Each row gives band gap and surface energy for one of 14 films with (100) faces that contain sulfur. The values come from LDA calculations in VASP 6.6.1.

```
crystal          crystal structure    film  band gap (eV)  surface energy (J/m²)
Li2Bi2Se3S(100)               Imm2   5.6 Å            0.9                  0.266
NaAg2SbS4(100)               I-42m   6.1 Å            1.3                  0.424
Pb5SeS4(100)                I4/mmm   8.3 Å            1.0                  0.432
LiAgS(100)                    Cmcm   6.8 Å            2.0                  0.460
Zn3SeS2(100)                  Imm2   3.8 Å            2.6                  0.502
Ga2S3(100)                    Imm2  12.6 Å            1.8                  0.588
Zn5TeS4(100)                 I-4m2   5.8 Å            1.1                  0.593
CuAsS(100)                    Pnma  22.3 Å            0.0                  0.614
Y4Te4SeS(100)                 Imm2   8.9 Å            0.4                  0.718
PdS2(100)                     Pbca   8.3 Å            0.0                  0.905
Zr2TeSO2(100)                 P2_1  17.4 Å            1.0                  1.085
Au4S3O3(100)                    C2  17.1 Å            0.2                  1.265
IrSbS(100)                  Pmn2_1   5.8 Å            0.0                  1.706
Pd4S(100)                  P-42_1c  10.1 Å            0.0                  1.865
```

A higher surface energy tends to go with a smaller band gap. This is a tendency, not a strict rule. The tendency does not hold for Ga2S3(100) and Li2Bi2Se3S(100). Here Ga2S3(100) has the higher surface energy, 0.588 J/m² against 0.266 J/m², but a larger band gap, 1.8 eV against 0.9 eV.